Density, density of states near the Fermi level and mean nearest-neighbour distance across a set of crystals that contain lead

Calculated values of density, density of states near the Fermi level and mean nearest-neighbour distance for 16 crystals that contain lead are collected in the table. The calculations used SCAN in VASP.

```
crystal	density (g/cm³)	DOS within 0.2 eV of the Fermi level (states/eV per atom)	mean nearest-neighbour distance (Å)
Al2SnPbO6 (P4/mmm)	7.733	0.19	1.99
TiNbPb2O6 (P4/mmm)	8.469	0.25	2.14
TaPbO3 (cubic perovskite)	11.012	0.44	2.19
HfNbPb2O6 (Fm-3m)	9.503	0.45	2.20
PbSbO3 (cubic perovskite)	8.737	0.15	2.25
GePb4C3 (Amm2)	8.771	0.18	2.38
Si3Sn2Pb3 (R3m)	6.261	0.11	2.69
Ge5Sn2Pb3 (I-4m2)	6.637	0.13	2.70
Ge5SnPb4 (I-4m2)	6.978	0.16	2.72
GeSn2Pb (Pmm2)	6.428	0.14	2.75
SiPb (I-4m2)	8.205	0.44	2.87
SrSi2Pb2 (P-3m1)	6.390	0.21	2.92
AuPb2 (I4/mcm)	13.214	0.35	3.02
GaPb (CsCl type)	9.202	0.44	3.19
Sn2Pb (antifluorite)	7.327	0.44	3.20
GaPb3 (P6_3/mmc)	10.197	0.53	3.33
```

- Looking at the density alone, the range runs from 6.261 g/cm³ for Si3Sn2Pb3 to 13.214 g/cm³ for AuPb2.
- Crystals with a higher density of states near the Fermi level mostly have a higher density as well, though not without exceptions.
- Sn2Pb runs against this: its density of states near the Fermi level is higher than that of GePb4C3 (0.44 states/eV per atom against 0.18 states/eV per atom), yet its density, 7.327 g/cm³, is lower than the 8.771 g/cm³ of GePb4C3.
- For the 6 crystals that contain tin, the mean density comes to 6.894 g/cm³. The other crystals give a mean of 9.370 g/cm³.